Density of states near the Fermi level and surface energy of films with (11-20) faces that contain phosphorus

The density of states near the Fermi level and surface energy given below were computed for 9 films with (11-20) faces that contain phosphorus at the PBEsol level, with GPAW used for all runs.

<table>
<tr><th>crystal</th><th>crystal structure</th><th>film</th><th>DOS within 0.2 eV of the Fermi level (states/eV per atom)</th><th>surface energy (J/m²)</th></tr>
<tr><td>NiMoP2(11-20)</td><td>P6_3/mmc</td><td>6.6 Å</td><td>0.551</td><td>2.20</td></tr>
<tr><td>TaWMoP3(11-20)</td><td>P3m1</td><td>9.7 Å</td><td>0.667</td><td>2.72</td></tr>
<tr><td>CdSiP2(11-20)</td><td>R3m</td><td>5.9 Å</td><td>0.474</td><td>0.49</td></tr>
<tr><td>TaNbP2(11-20)</td><td>P-6m2</td><td>9.9 Å</td><td>0.496</td><td>2.75</td></tr>
<tr><td>LuYPCl(11-20)</td><td>R3m</td><td>7.8 Å</td><td>0.515</td><td>1.14</td></tr>
<tr><td>ZrMoP2(11-20)</td><td>P-6m2</td><td>9.9 Å</td><td>0.619</td><td>2.31</td></tr>
<tr><td>BaZrPI(11-20)</td><td>R3m</td><td>4.1 Å</td><td>1.167</td><td>0.67</td></tr>
<tr><td>Co2PBr(11-20)</td><td>P-6m2</td><td>9.6 Å</td><td>0.813</td><td>0.80</td></tr>
<tr><td>SrMn2P2(11-20)</td><td>P-3m1</td><td>3.8 Å</td><td>0.659</td><td>1.18</td></tr>
</table>

In terms of density of states near the Fermi level, BaZrPI(11-20) comes out on top with 1.167 states/eV per atom, and CdSiP2(11-20) at the bottom with 0.474 states/eV per atom. No consistent tendency linking surface energy to density of states near the Fermi level can be made out from these data.